Effective hole mass and band gap of crystals that contain selenium

Take 6 crystals that contain selenium. Their effective hole mass and band gap were worked out with PBE+D3 in PySCF, and that is what the table shows. All crystal structures had been relaxed with PBE+D3(BJ) before these calculations were run.

| crystal | structure | hole mass (mₑ) | band gap (eV) |
|---|---|---|---|
| Sb3AsSe3 | R3m | 0.7 | 0.7 |
| Al2Se2BrCl | Pmm2 | 0.5 | 1.2 |
| Ga4SeS3 | P3m1 | 0.3 | 1.3 |
| In2SeS | P6_3mc | 0.2 | 0.5 |
| In2SeS | P-3m1 | 0.2 | 0.5 |
| In4Se3S | Cm | 0.1 | 0.4 |

Of all the crystals here, the effective hole mass is largest for Sb3AsSe3 (0.7 mₑ) and smallest for In4Se3S (0.1 mₑ). There is a tendency here: where the band gap is larger, the effective hole mass is usually larger too. Compare Ga4SeS3 with Sb3AsSe3. The band gap is larger for Ga4SeS3 (1.3 eV against 0.7 eV), but the effective hole mass of Ga4SeS3 is smaller (0.3 mₑ against 0.7 mₑ). The 3 crystals that contain indium have a mean effective hole mass of 0.2 mₑ, while the others average 0.5 mₑ.

Compared with measurement, band gaps from PBE+D3 usually come out too small.